For 10 films with (100) faces that contain silicon, we compute the minimum direct gap, surface energy, mean nearest-neighbour distance and ionisation energy with PBE, using GPAW 26.7.0, and collect the results in the table below.

```
crystal         crystal structure   film  minimum direct gap (eV)  surface energy (J/m²)  mean nearest-neighbour distance (Å)  ionisation energy (eV)
SiO2(100)                  C222_1  4.4 Å                     5.37                  0.514                               1.6477                     8.3
BaLi2Si(100)                 Pmmn  9.3 Å                     0.52                  0.600                               2.7830                     3.0
Mg6SiGeSn(100)               Imm2  4.6 Å                     0.49                  0.612                               2.7207                     3.8
Si2GeC(100)                Pmn2_1  8.6 Å                     0.77                  0.978                               2.0069                     4.7
Si3C(100)                    Fmm2  6.8 Å                     0.70                  1.221                               1.8793                     4.9
Si3GeC2(100)                 Imm2  6.5 Å                     0.57                  1.373                               1.9365                     5.1
Si2C(100)                    Imm2  9.7 Å                     0.76                  1.468                               1.9503                     5.4
HfSiSe(100)                P4/nmm  7.1 Å                     0.26                  1.586                               2.6055                     4.9
MgSiN2(100)                Pna2_1  8.0 Å                     2.18                  1.818                               1.7776                     4.8
Si2PbC3(100)                 Imm2  6.5 Å                     0.58                  1.985                               1.8961                     5.1
```

Most crystals follow one pattern here: the higher the ionisation energy, the smaller the mean nearest-neighbour distance. The trend breaks for Si2C(100) and MgSiN2(100). Although the ionisation energy of Si2C(100) is higher (5.4 eV, compared with 4.8 eV for MgSiN2(100)), the mean nearest-neighbour distance of Si2C(100) is larger (1.9503 Å, compared with 1.7776 Å). Of all the crystals here, SiO2(100) shows the highest ionisation energy, at 8.3 eV, while BaLi2Si(100) shows the lowest ionisation energy, at 3.0 eV.